### Films that contain germanium: ionisation energy, electron affinity, surface energy and mean nearest-neighbour distance

For 18 films that contain germanium, we calculated the ionisation energy, electron affinity, surface energy and mean nearest-neighbour distance. The calculations used PBEsol and were carried out in the unnamed code.

\begin{tabular}{lrrrrrr}
\hline
crystal & crystal structure & film & ionisation energy (eV) & electron affinity (eV) & surface energy (J/m²) & mean nearest-neighbour distance (Å) \\
\hline
GeN2(001) & Pa-3 & 7.0 Å & 4.931 & 4.04 & 1.84 & 1.610 \\
SiGeN2O(001) & P2\_1 & 14.4 Å & 6.534 & 3.77 & 1.58 & 1.699 \\
GeO2(110) & C222\_1 & 4.4 Å & 8.275 & 4.83 & 0.37 & 1.752 \\
ZnGeO3(11-20) & R-3 & 10.0 Å & 7.327 & 5.45 & 1.27 & 1.869 \\
ZrGe2O6(11-20) & P-31m & 9.8 Å & 7.544 & 4.01 & 1.27 & 1.876 \\
Si3GeC(010) & Cm & 7.1 Å & 4.893 & 4.82 & 1.35 & 2.006 \\
SiGe2C(11-20) & P3m1 & 3.5 Å & 4.832 & 4.41 & 0.49 & 2.019 \\
Si2GeC(11-20) & P3m1 & 6.9 Å & 4.632 & 4.50 & 0.44 & 2.039 \\
ZnBeGeSnP4(100) & I-4 & 13.5 Å & 5.014 & 4.85 & 1.07 & 2.252 \\
Ag2GeTeS2(100) & Imm2 & 4.1 Å & 5.175 & 4.03 & 0.27 & 2.307 \\
TiNiGe(110) & half-Heusler & 7.9 Å & 4.161 & 4.10 & 2.44 & 2.355 \\
CdGeAsP(11-20) & R3m & 10.2 Å & 4.854 & 4.75 & 0.31 & 2.412 \\
Ga2GeTe(110) & I-42d & 8.4 Å & 4.621 & 4.06 & 0.58 & 2.503 \\
Ge3Pb(11-20) & P3m1 & 4.2 Å & 4.694 & 4.30 & 0.58 & 2.536 \\
Ge3SnTe2Se2(010) & Cm & 10.3 Å & 4.646 & 4.15 & 0.36 & 2.634 \\
Ge4Sn2Te3Se3(010) & Cm & 6.3 Å & 4.746 & 4.24 & 0.41 & 2.639 \\
Sc2GeTe3Se(010) & Imm2 & 14.5 Å & 4.550 & 4.30 & 0.37 & 2.712 \\
GeSnTe2(11-20) & R3m & 4.3 Å & 4.419 & 3.94 & 0.27 & 2.832 \\
\hline
\end{tabular}

In most cases, the crystals with the larger mean nearest-neighbour distance show the lower ionisation energy. Ge4Sn2Te3Se3(010) and TiNiGe(110) break the pattern. The mean nearest-neighbour distance of Ge4Sn2Te3Se3(010), 2.639 Å, is larger than the 2.355 Å of TiNiGe(110). Even so, its ionisation energy is higher: 4.746 eV against 4.161 eV. ZrGe2O6(11-20) and GeN2(001) likewise do not fit. The mean nearest-neighbour distance of ZrGe2O6(11-20) (1.876 Å) is larger than that of GeN2(001) (1.610 Å). The ionisation energy of ZrGe2O6(11-20) (7.544 eV) is nevertheless higher than that of GeN2(001) (4.931 eV). The 4 crystals that contain oxygen have a mean ionisation energy of 7.420 eV. The others average 4.726 eV. GeO2(110) has the highest ionisation energy in the table. The lowest belongs to TiNiGe(110).